For 16 films that contain carbon, the following table gives the work function and density of states near the Fermi level as calculated with PBE in VASP.

```
crystal             crystal structure                     film  work function (eV)  DOS within 0.2 eV of the Fermi level (states/eV per atom)
Si6GeC(11-20)                    P3m1                    5.5 Å               4.975                                                       0.28
Si5C3(11-20)                      R3m                    7.9 Å               4.737                                                       0.29
WC(11-20)                     WC type                    7.3 Å               4.656                                                       0.40
W2Si2GeC(110)                       –    9 Å, C at the surface               4.354                                                       0.55
TiTa2C3(10-10)                  P-3m1                    8.2 Å               4.348                                                       0.38
HfTa2C3(001)                     Immm                    9.6 Å               4.296                                                       0.36
Ta2Nb2CN3(11-20)                 P3m1                    6.0 Å               4.197                                                       0.57
TaSiC2(11-20)                    P3m1                    8.0 Å               4.079                                                       0.25
Al2CS(11-20)                     R-3m                    4.8 Å               4.047                                                       0.26
Ta2SeC(11-20)                   P-6m2                    7.9 Å               3.977                                                       0.45
Hf5Nb3V2C10(11-20)                  –    8 Å, V at the surface               3.821                                                       0.30
NbC(10-10)                   P6_3/mmc                    9.6 Å               3.807                                                       0.58
TaVC(11-20)                      P3m1                    7.6 Å               3.557                                                       0.79
Li3Ge2B3C13(010)                    –  12 Å, Ge at the surface               3.450                                                       0.06
Zr2HfCN2(010)                    Immm                    6.9 Å               2.591                                                       0.23
Hf3CN2(110)                    I4/mmm                   11.4 Å               2.570                                                       0.25
```

The density of states near the Fermi level ranges from 0.06 states/eV per atom for Li3Ge2B3C13(010) to 0.79 states/eV per atom for TaVC(11-20). We find no clear connection between the work function and the density of states near the Fermi level of these crystals.